Formation energy and lattice parameter a calculated for crystals of space group Cmm2 that contain oxygen

The 10 crystals of space group Cmm2 that contain oxygen in the table below were treated with SevenNet-0 in SevenNet, and their calculated formation energy and lattice parameter a are listed.

```
crystal     formation energy (eV/atom)  a (Å)
Ca2Eu2As2O                       -1.71   6.58
Ti2IrRuO8                        -1.94   6.60
TiGeSn2O8                        -2.00   6.63
TiSiSn2O8                        -2.20   6.52
HfSiSn2O8                        -2.32   6.62
HfTi2Pb3O9                       -2.44   5.62
ZrTi2GeO8                        -2.73   6.57
HfTi2NbO8                        -3.03   6.71
Ba3ZrTi2O9                       -3.18   5.76
ZrHf2TiO8                        -3.37   6.81
```

The largest lattice parameter a in the table is that of ZrHf2TiO8 (6.81 Å), and the smallest is that of HfTi2Pb3O9 (5.62 Å). For the crystals in the table, the formation energy and the lattice parameter a appear to be unrelated.